### Computed minimum direct gap, density and effective electron mass for crystals of two elements

For 7 crystals of two elements, the minimum direct gap, density and effective electron mass were calculated with LAK. The calculations were performed with VASP, and the results are collected in the table.

```
crystal  structure  minimum direct gap (eV)  density (g/cm³)  electron mass (mₑ)
AlAs      wurtzite                      2.5            3.592                0.33
CsBr     rock salt                      4.7            3.664                0.38
AlAs          Pa-3                      1.0            3.868                0.11
Nb2O5         Pmmn                      3.2            4.285                0.78
Ge3N4       P6_3/m                      2.8            5.178                0.26
TeO2      P4_12_12                      3.6            5.728                0.98
SnO2        rutile                      1.9            6.766                0.22
```

When the crystals are compared by minimum direct gap, no consistent trend in the density is observed. Of the crystals listed, SnO2 has the highest density (6.766 g/cm³) and AlAs (wurtzite) the lowest density (3.592 g/cm³).